**Table of maximum gap near the Fermi level, change in volume per atom and substitution energy for point defects in crystals that contain lanthanum**

For 11 point defects in crystals that contain lanthanum, the maximum gap near the Fermi level, change in volume per atom and substitution energy were calculated with r2SCAN+rVV10 using the unnamed plane-wave code, and the results are collected in the table below.

| crystal | crystal structure | defect | max. gap near the Fermi level (eV) | change in volume (%) | substitution energy (eV) |
|---|---|---|---|---|---|
| LaYAl2O6 | R32 | Cd-doped, cell of 40 atoms | 4.831 | 4.19 | 8.608 |
| LaAsO4 | I4_1/a | Ge-doped, cell of 24 atoms | 4.776 | 0.64 | 1.390 |
| LaNbO4 | I4_1/a | Ge-doped, cell of 48 atoms | 4.482 | −0.45 | 6.355 |
| LaYO3 | R32 | Sr-doped, cell of 30 atoms | 4.302 | 1.61 | 4.406 |
| LaAlO3 | R-3c | Ti-doped, cell of 40 atoms | 3.558 | 1.96 | 0.970 |
| La2O3 | P-3m1 | Pb-doped, cell of 45 atoms | 2.973 | −0.09 | 7.175 |
| LaVO4 | P2_1/c | W-doped, cell of 24 atoms | 2.965 | 1.09 | 2.583 |
| La2MgMnO6 | R-3 | Ca-doped, cell of 40 atoms | 2.742 | 2.92 | 0.635 |
| BaLa2PdO5 | P4/mbm | Fe-doped, cell of 36 atoms | 1.336 | −0.05 | −0.905 |
| La2MgCoO6 | R-3 | Rh-doped, cell of 40 atoms | 0.889 | 1.60 | 1.104 |
| LiLa2FeO6 | R-3 | Ru-doped, cell of 40 atoms | 0.824 | 2.01 | 0.929 |

The largest maximum gap near the Fermi level in the table belongs to Cd-doped LaYAl2O6, at 4.831 eV, and the smallest to Ru-doped LiLa2FeO6, at 0.824 eV. As a rule, though not in every case, the maximum gap near the Fermi level is larger where the substitution energy is higher.

Compare Pb-doped La2O3 with Ge-doped LaAsO4: the former has the higher substitution energy, at 7.175 eV against 1.390 eV, but its maximum gap near the Fermi level of 2.973 eV is smaller than the 4.776 eV of Ge-doped LaAsO4. Another such case is W-doped LaVO4. Its substitution energy is higher than that of Ti-doped LaAlO3 (2.583 eV and 0.970 eV respectively), yet its maximum gap near the Fermi level is smaller (2.965 eV as opposed to 3.558 eV). The energies below are for neutral defects, taking the pure elements as the source and sink of the exchanged atoms.